# Crystals of space group P-4m2: calculated formation energy and elastic constant C11

This table records the calculated formation energy and elastic constant C11 for 11 crystals of space group P-4m2. All calculations were done with r2SCAN in the unnamed plane-wave code.

| crystal | formation energy (eV/atom) | C11 (GPa) |
|---|---|---|
| B2PN | −0.331 | 523.99 |
| AlGa3P4 | −0.579 | 173.52 |
| Ga3AlAs4 | −0.498 | 144.64 |
| GeSn2C | 0.619 | 143.15 |
| Al3CuP2Te2 | −0.549 | 130.99 |
| Ga2SbAs | −0.309 | 121.13 |
| Cd2SeO | −0.912 | 113.58 |
| Al2BiAs | −0.250 | 110.85 |
| InCuSe2 | −0.555 | 101.55 |
| In2SbP | −0.257 | 95.55 |
| CdHgS2 | −0.524 | 87.04 |

Of the crystals in the table, GeSn2C had the highest formation energy, at 0.619 eV/atom, and Cd2SeO the lowest formation energy, at −0.912 eV/atom. The values did not reveal any clear link between the formation energy and the elastic constant C11.